**Lattice parameter a and density of crystals with the zinc-blende structure**

I calculated the lattice parameter a and density of 7 crystals with the zinc-blende structure with PBE+D3. The program used was VASP. The results are collected in the table. The calculations did not produce the mean atomic mass. It was worked out from the formula.

\begin{tabular}{lrrr}
\hline
crystal & a (Å) & mean atomic mass (u) & density (g/cm³) \\
\hline
InAs & 6.139 & 94.9 & 5.4 \\
GaSb & 6.172 & 95.7 & 5.4 \\
HgSe & 6.171 & 139.8 & 7.9 \\
HgS & 5.913 & 116.3 & 7.5 \\
BeTe & 5.628 & 68.3 & 5.1 \\
HgTe & 6.551 & 164.1 & 7.8 \\
GaAs & 5.708 & 72.3 & 5.2 \\
\hline
\end{tabular}

Among these crystals, the lattice parameter a is largest for HgTe, with 6.551 Å. It is smallest for BeTe, with 5.628 Å. Most crystals with a higher mean atomic mass also show a larger lattice parameter a. This does not have to hold for every pair. One exception can be seen when HgSe is compared with GaSb. HgSe has the higher mean atomic mass, 139.8 u against 95.7 u. But its lattice parameter a is smaller, 6.171 Å against 6.172 Å.